Here we have 11 films with (101) faces, and the table gives their work function and surface energy as we calculate them with PBEsol in VASP.

<table>
<tr><th>crystal</th><th>crystal structure</th><th>film</th><th>work function (eV)</th><th>surface energy (J/m²)</th></tr>
<tr><td>LaRu2P2(101)</td><td>I4/mmm</td><td>11.3 Å</td><td>4.69</td><td>1.756</td></tr>
<tr><td>ZnIr2B2(101)</td><td>I4/mmm</td><td>8.6 Å</td><td>4.66</td><td>2.538</td></tr>
<tr><td>BaRu2As2(101)</td><td>I4/mmm</td><td>7.8 Å</td><td>4.24</td><td>1.440</td></tr>
<tr><td>FeSn2(101)</td><td>I4/mcm</td><td>10.2 Å</td><td>4.23</td><td>0.927</td></tr>
<tr><td>Ta2Co(101)</td><td>I4/mcm</td><td>3.8 Å</td><td>4.21</td><td>3.046</td></tr>
<tr><td>In2Ag(101)</td><td>I4/mcm</td><td>6.5 Å</td><td>4.11</td><td>0.661</td></tr>
<tr><td>In(101)</td><td>I4/mmm</td><td>12.9 Å</td><td>3.80</td><td>0.448</td></tr>
<tr><td>Zr2Fe(101)</td><td>I4/mcm</td><td>8.3 Å</td><td>3.76</td><td>2.009</td></tr>
<tr><td>RbFe2Bi2(101)</td><td>I4/mmm</td><td>3.5 Å</td><td>3.71</td><td>0.635</td></tr>
<tr><td>Zr2Ni(101)</td><td>I4/mcm</td><td>8.0 Å</td><td>3.59</td><td>1.967</td></tr>
<tr><td>Zr2Si(101)</td><td>I4/mcm</td><td>6.2 Å</td><td>3.34</td><td>2.181</td></tr>
</table>

In this table, surface energy and work function don't track each other in any clear way. If we scan the work function column, LaRu2P2(101) comes out on top and Zr2Si(101) ends up at the bottom. The 3 crystals that contain zirconium have a mean work function of 3.56 eV, and the others have one of 4.21 eV.